## Maximum gap near the Fermi level, maximum atomic spin moment and change in volume per atom computed for point defects in crystals that contain cadmium

Below are the maximum gap near the Fermi level, maximum atomic spin moment and change in volume per atom of 6 point defects in crystals that contain cadmium. The calculations used PBE as implemented in VASP.

| crystal | crystal structure | defect | max. gap near the Fermi level (eV) | max. spin moment of an atom (μB) | change in volume (%) |
|---|---|---|---|---|---|
| Mg2ZnCdO4 | P4mm | Cu-doped, cell of 32 atoms | 0.232 | 0.5 | 1.34 |
| CdSe | zinc blende | Cu-doped, cell of 32 atoms | 0.312 | 0.2 | -2.20 |
| GaInCdO4 | Imma | N-doped, cell of 28 atoms | 0.315 | 0.4 | 0.38 |
| MgZn2CdO4 | P3m1 | N-doped, cell of 32 atoms | 0.378 | 0.3 | -0.11 |
| ZnCdTe2 | R3m | 25% Mn | 0.569 | 4.2 | 0.67 |
| CdS | wurtzite | Au-doped, −0.8% biaxial strain in the (0001) plane, cell of 36 atoms | 0.698 | 0.2 | -0.20 |

The change in volume per atom is largest for Cu-doped Mg2ZnCdO4, at 1.34 %, and smallest for Cu-doped CdSe, at -2.20 %. Crystals with a larger change in volume per atom mostly have a larger maximum atomic spin moment as well. Cu-doped Mg2ZnCdO4 and ZnCdTe2 with 25% Mn run counter to this tendency. The change in volume per atom of Cu-doped Mg2ZnCdO4 (1.34 %) exceeds that of ZnCdTe2 with 25% Mn (0.67 %), whereas the maximum atomic spin moment of Cu-doped Mg2ZnCdO4 (0.5 μB) is smaller than that of ZnCdTe2 with 25% Mn (4.2 μB). For the 3 entries that contain zinc, the mean change in volume per atom comes to 0.63 %. The other entries average -0.67 %.